### A table of Poisson's ratio and Debye temperature for crystals of two elements

Below are 14 crystals of two elements with their Poisson's ratio and Debye temperature, each calculated with PET-OMAD-S using UPET 0.3.1.

\begin{tabular}{lrr}
\hline
crystal & Poisson's ratio & elastic Debye temperature (K) \\
\hline
ZrO2 (Pnma) & 0.406 & 327 \\
CuIr (P-1) & 0.390 & 256 \\
ZnIn (C2/m) & 0.376 & 171 \\
Ru2P (antifluorite) & 0.374 & 362 \\
Al5Cu (Pmmm) & 0.345 & 392 \\
NiRh3 (P-6m2) & 0.316 & 441 \\
SnAs (rock salt) & 0.314 & 241 \\
PtRu2 (CdI2 type) & 0.276 & 432 \\
AlAs (zinc blende) & 0.271 & 367 \\
MnFe (P4/mmm) & 0.266 & 631 \\
RbCl (CsCl type) & 0.259 & 195 \\
InSe (Pnnm) & 0.256 & 187 \\
SrCd (CsCl type) & 0.246 & 189 \\
BaZn (CsCl type) & 0.228 & 178 \\
\hline
\end{tabular}

Sorting the crystals by Debye temperature does not put them in any recognizable order of Poisson's ratio. In this table, MnFe has the highest Debye temperature, at 631 K, and ZnIn the lowest, at 171 K.